**Table of effective hole mass, shear modulus and transverse speed of sound: crystals of space group Amm2**

For this table we calculated the effective hole mass, shear modulus and transverse speed of sound of 12 crystals of space group Amm2, using PBEsol as implemented in Quantum ESPRESSO 7.5.

```
crystal     hole mass (mₑ)  shear modulus (GPa)  transverse speed of sound (km/s)
MgZnCd2Se4             0.2                   17                              1.86
GaIn3P4                0.1                   36                              2.77
AlGaB2N4               0.6                  178                              6.36
Ga2In2AsP3             0.1                   38                              2.83
ZrSi3C4                1.3                   83                              4.59
Al4AsP3                0.3                   44                              4.04
In2IBr                 0.2                   10                              1.31
HfSi3C4                1.4                   89                              4.01
Mg4H7F                 1.3                   34                              4.53
Al4As3P                0.3                   41                              3.48
Li2TaNbO6              3.2                   15                              1.83
K4Ag2BiAs              1.5                    9                              1.48
```

On the whole, shear modulus and transverse speed of sound rise together here: a higher shear modulus usually comes with a higher transverse speed of sound. An example that goes the other way: the shear modulus of Al4As3P (41 GPa) is higher than that of Mg4H7F (34 GPa), and still Al4As3P has a lower transverse speed of sound, 3.48 km/s compared with 4.53 km/s. Of all entries, K4Ag2BiAs has the lowest shear modulus and AlGaB2N4 the highest, at 9 GPa and 178 GPa respectively. Averaged over the 3 crystals that contain aluminium, the shear modulus is 88 GPa. For the remaining crystals it is 37 GPa.